Calculated elastic constant C33 and formation energy across crystals that contain silicon

The values of elastic constant C33 and formation energy in the table come from PET-MAD-S 1.6 calculations in UPET 0.3.1 on 11 crystals that contain silicon.

| crystal | structure | C33 (GPa) | formation energy (eV/atom) |
|---|---|---|---|
| NaSiPb | P6_3/mmc | 69 | 0.140 |
| ZnCu2SiS4 | I-4 | 107 | -0.707 |
| TiNb2Si2 | P4/mbm | 289 | -0.804 |
| Si3C | P3m1 | 340 | 0.279 |
| YVCu2Si4 | P4mm | 182 | -0.321 |
| MoSi3C4 | P3m1 | 450 | -0.052 |
| WSi3C4 | P3m1 | 495 | -0.044 |
| HfSi4GeN8 | R3m | 532 | -0.911 |
| Si7SnC8 | R3m | 486 | -0.127 |
| Si12GeSn | R3m | 169 | 0.051 |
| Cu2HgSiTe4 | I-4 | 70 | -0.136 |

The formation energy ranges from -0.911 eV/atom for HfSi4GeN8 to 0.279 eV/atom for Si3C. We find no clear link between the formation energy and the elastic constant C33 in this set. For the 4 crystals that contain carbon, the mean formation energy is 0.014 eV/atom, while the remaining crystals average -0.384 eV/atom.